**Calculated density, density of states near the Fermi level, volume per atom and degree of spin polarisation near the Fermi level of crystals that contain mercury**

This table collects density, density of states near the Fermi level, volume per atom and degree of spin polarisation near the Fermi level for 6 crystals that contain mercury, each calculated with PBEsol in VASP 6.6.1.

| crystal | structure | density (g/cm³) | DOS within 0.2 eV of the Fermi level (states/eV per atom) | volume per atom (Å³) | degree of spin polarisation (%) |
|---|---|---|---|---|---|
| PrCdHg2 | Heusler | 11.64 | 2.4 | 23.34 | 85.03 |
| LuVHg | I4mm | 11.58 | 1.0 | 20.38 | 27.60 |
| MnHg2Sn2 | Fmmm | 10.32 | 0.4 | 22.31 | 51.18 |
| CeIn3Hg2Rh | P-4m2 | 10.30 | 1.2 | 22.77 | 54.93 |
| Sr2HgOsO6 | Fm-3m | 7.69 | 0.4 | 14.29 | 97.85 |
| Mn3HgTe3S | P3m1 | 5.64 | 0.4 | 28.70 | 39.72 |

PrCdHg2 and LuVHg match closely in density (11.64 g/cm³, 11.58 g/cm³) and still differ clearly in density of states near the Fermi level (2.4 states/eV per atom, 1.0 states/eV per atom). As a rule, the entries with a higher density are also those with a higher density of states near the Fermi level. Compare LuVHg with CeIn3Hg2Rh. LuVHg has the higher density, 11.58 g/cm³ against 10.30 g/cm³, and still its density of states near the Fermi level of 1.0 states/eV per atom is lower than the 1.2 states/eV per atom of CeIn3Hg2Rh.